## A survey of crystals of the WC type that contain ruthenium by calculated density, formation energy and lattice parameter a

Calculations with LDA in Quantum ESPRESSO supply the density, formation energy and lattice parameter a of the 6 crystals of the WC type that contain ruthenium gathered in the following table. The mean atomic mass in the table is not a result of the calculations but follows from the formula.

| crystal | density (g/cm³) | formation energy (eV/atom) | mean atomic mass (u) | a (Å) |
|---|---|---|---|---|
| CuRu | 11.1 | 0.352 | 82 | 2.5871 |
| IrRu | 18.1 | -0.024 | 147 | 2.6919 |
| AuRu | 16.7 | 0.516 | 149 | 2.7413 |
| MgRu | 7.2 | 0.207 | 63 | 2.7775 |
| AlRu | 7.9 | -0.459 | 64 | 2.8415 |
| RuSi | 8.3 | -0.537 | 65 | 2.8830 |

Of the crystals listed, RuSi has the largest lattice parameter a, 2.8830 Å, and CuRu the smallest, 2.5871 Å. Where the lattice parameter a is larger, the formation energy is usually lower. Against this tendency, AuRu has a larger lattice parameter a than CuRu (2.7413 Å against 2.5871 Å) but a higher formation energy (0.516 eV/atom against 0.352 eV/atom).